The table lists mean nearest-neighbour distance and density of states near the Fermi level for 17 crystals of space group I4/mmm that contain nitrogen, calculated with PBEsol in Quantum ESPRESSO. The mean atomic mass is not a calculated result. It follows from the formula.

```
crystal     mean nearest-neighbour distance (Å)  DOS within 0.2 eV of the Fermi level (states/eV per atom)  mean atomic mass (u)
W4N3                                       2.12                                                       0.67                   111
Hf3CN2                                     2.25                                                       0.24                    96
Hf5C2N3                                    2.26                                                       0.23                    96
Hf2Ru3N5                                   2.13                                                       0.60                    73
Hf2Nb2AlN5                                 2.12                                                       0.31                    64
Zr4HfN5                                    2.26                                                       0.32                    61
Nb4N3                                      2.16                                                       0.40                    59
Zr4NbN5                                    2.24                                                       0.35                    53
Zr2TiN3                                    2.17                                                       0.38                    45
Zr2Ti3N5                                   2.13                                                       0.41                    40
Ti2MoN3                                    2.10                                                       0.52                    39
SrN2                                       1.66                                                       0.49                    39
Ti2NbN3                                    2.09                                                       0.42                    38
ZrTi2N3                                    2.09                                                       0.38                    38
Ti5C2N3                                    2.11                                                       0.33                    31
CaN2                                       1.61                                                       0.43                    23
MgN2                                       1.55                                                       0.51                    17
```

As a tendency, mean atomic mass is higher in crystals whose mean nearest-neighbour distance is larger. Zr4NbN5 and W4N3 depart from this. The mean nearest-neighbour distance of Zr4NbN5 is larger (2.24 Å against 2.12 Å), but its mean atomic mass is lower (53 u against 111 u). The same departure occurs for Zr2TiN3 relative to Hf2Nb2AlN5: with mean nearest-neighbour distance at 2.17 Å against 2.12 Å, the mean atomic mass of Zr2TiN3 is lower, at 45 u against 64 u. Mean nearest-neighbour distance increases at every step down the group in the series MgN2 1.55 Å, CaN2 1.61 Å, SrN2 1.66 Å. W4N3 and Ti2MoN3 have nearly the same mean nearest-neighbour distance (2.12 Å and 2.10 Å) but clearly different mean atomic masses (111 u and 39 u).